The numbers below are calculated, not measured. They give lattice parameter a, Poisson's ratio, elastic constant C12 and Debye temperature for 10 crystals with the Heusler structure that contain ruthenium, from PET-MAD-S 1.6 runs in UPET 0.3.1.

| crystal | a (Å) | Poisson's ratio | C12 (GPa) | elastic Debye temperature (K) |
|---|---|---|---|---|
| NbAgRu2 | 6.2247 | 0.370 | 190.1 | 315.18 |
| RuWMo2 | 6.2530 | 0.363 | 166.4 | 297.59 |
| PaInRu2 | 6.6106 | 0.359 | 133.8 | 252.83 |
| LiIn2Ru | 6.4664 | 0.333 | 91.4 | 280.36 |
| AlCuRu2 | 5.9229 | 0.323 | 79.4 | 424.80 |
| TiTaRu2 | 6.2495 | 0.285 | 117.1 | 359.35 |
| TiNbRu2 | 6.2633 | 0.277 | 97.7 | 412.22 |
| NbAlRu2 | 6.1581 | 0.272 | 124.5 | 477.38 |
| TaAlRu2 | 6.1489 | 0.267 | 124.9 | 435.26 |
| Al2NiRu | 5.8426 | 0.251 | 129.4 | 561.86 |

There is a rough inverse trend. A higher Debye temperature mostly comes with a lower Poisson's ratio. It doesn't hold for every pair. NbAgRu2 has a Debye temperature of 315.18 K and PaInRu2 one of 252.83 K. Still, the Poisson's ratio of NbAgRu2 (0.370) is higher than that of PaInRu2 (0.359). Group the crystals by whether they contain aluminium. The 4 that do have a mean Poisson's ratio of 0.278. The others come to 0.331.